# Computed volume per atom and density for a set of crystals that contain niobium

This table summarises the volume per atom and density of 10 crystals that contain niobium. Each value comes from an rVV10 calculation run in VASP.

```
crystal      structure  volume per atom (Å³)  density (g/cm³)
NbSbTe4          P-6m2                31.114             6.45
NbWTeSe3          P3m1                23.525             7.54
NbSnSe2S2        P-3m1                23.097             5.20
Nb3SnS8          P-3m1                21.575             4.19
NbWSe3S           Pmm2                21.511             7.02
NbMoS4            C2/m                19.257             4.56
NbWMo2S8         P-6m2                18.899             5.31
TaNbP2            Imm2                16.317             8.54
Nb2O5             C2/m                14.397             4.38
Nb3Co3Si2Ge        P-6                13.963             7.72
```

The density does not appear to follow the volume per atom in any consistent way here. For any crystal, the density equals the mean atomic mass over the volume per atom. When these are given in u and Å³, a factor of 1.6605 converts the ratio to g/cm³. For the 5 entries that contain sulfur, the mean density comes to 5.26 g/cm³. For all other entries it is 6.93 g/cm³.